# Calculated density of states near the Fermi level and mean nearest-neighbour distance for crystals that contain carbon

This section reports calculated values of the density of states near the Fermi level and mean nearest-neighbour distance for 21 crystals that contain carbon. All calculations were carried out in VASP at the PBEsol level.

| crystal | structure | DOS within 0.2 eV of the Fermi level (states/eV per atom) | mean nearest-neighbour distance (Å) |
|---|---|---|---|
| VMoC | I-4m2 | 0.7 | 1.995 |
| ZrSi3SnC3 | P3m1 | 0.3 | 2.017 |
| Si3C | P-4m2 | 0.2 | 2.052 |
| HfTi3CN3 | P4mm | 0.3 | 2.095 |
| AlWPC | P3m1 | 0.5 | 2.103 |
| Ti4Ge2SnC3 | P3m1 | 0.5 | 2.114 |
| Hf2VC3 | I4/mmm | 0.4 | 2.149 |
| TiWCN | P3m1 | 0.5 | 2.159 |
| Ta3C2 | P6_3/mmc | 0.6 | 2.161 |
| V2GeC | P6_3/mmc | 0.7 | 2.165 |
| Ta2Nb2WC5 | R-3m | 0.4 | 2.203 |
| Zn3SeC | P3m1 | 0.1 | 2.222 |
| V2InC | P6_3/mmc | 0.6 | 2.235 |
| Hf4CN3 | I4/mmm | 0.3 | 2.248 |
| TaNb2C3 | R32 | 0.8 | 2.254 |
| ZrHf3C4 | Pmmm | 0.1 | 2.305 |
| Ti2PbC | P6_3/mmc | 0.5 | 2.351 |
| Hf2SnC | P6_3/mmc | 0.4 | 2.457 |
| Ca2LaPC | P4mm | 0.1 | 2.469 |
| Sn7C | P-43m | 0.3 | 2.488 |
| BaNa4CS | P-6m2 | 0.3 | 2.732 |

Knowledge of the mean nearest-neighbour distance of a crystal in this table gives little indication of its density of states near the Fermi level. Of all crystals listed, BaNa4CS shows the largest mean nearest-neighbour distance (2.732 Å). At the other end of the range stands VMoC, with 1.995 Å.